Crystals of space group R3m, computed mean nearest-neighbour distance and density

Calculations with LDA in SIESTA were carried out for 18 crystals of space group R3m. The table gives the resulting mean nearest-neighbour distance and density. The mean atomic mass is derived from the formula alone and does not come from the calculations.

| crystal | mean atomic mass (u) | mean nearest-neighbour distance (Å) | density (g/cm³) |
|---|---|---|---|
| Nb2Si3C5 | 33 | 1.9406 | 4.72 |
| ZnGeN2 | 42 | 1.8690 | 6.09 |
| Si9Ge5 | 44 | 2.3682 | 3.52 |
| InBP2 | 47 | 2.1178 | 4.39 |
| GaAgO2 | 52 | 1.9242 | 6.75 |
| ZnSnN2 | 53 | 2.0266 | 6.61 |
| Al2GaIn4P7 | 57 | 2.4242 | 4.14 |
| AlGaSbN | 58 | 2.1018 | 5.44 |
| ZnInPS | 61 | 2.3817 | 4.53 |
| SiSn | 73 | 2.5270 | 4.61 |
| BaPbO3 | 79 | 2.3106 | 8.31 |
| Sc4Ge2Te5Se3 | 86 | 2.7428 | 5.60 |
| Mg6HgTe7 | 89 | 2.7767 | 4.45 |
| InTlPN | 91 | 2.3206 | 7.30 |
| NiPtSe2 | 103 | 2.3723 | 9.86 |
| GeSnSb2 | 109 | 2.7655 | 5.76 |
| WSe2 | 114 | 2.5325 | 9.68 |
| GaTlTeSe | 120 | 2.6422 | 6.82 |

Of the crystals in the table, Mg6HgTe7 has the largest mean nearest-neighbour distance (2.7767 Å) and ZnGeN2 the smallest (1.8690 Å). A higher mean atomic mass generally goes together with a larger mean nearest-neighbour distance in this table. The tendency does not hold for AlGaSbN and Si9Ge5. Although the mean atomic mass of AlGaSbN is higher (58 u, compared with 44 u), its mean nearest-neighbour distance of 2.1018 Å is smaller than the 2.3682 Å of Si9Ge5.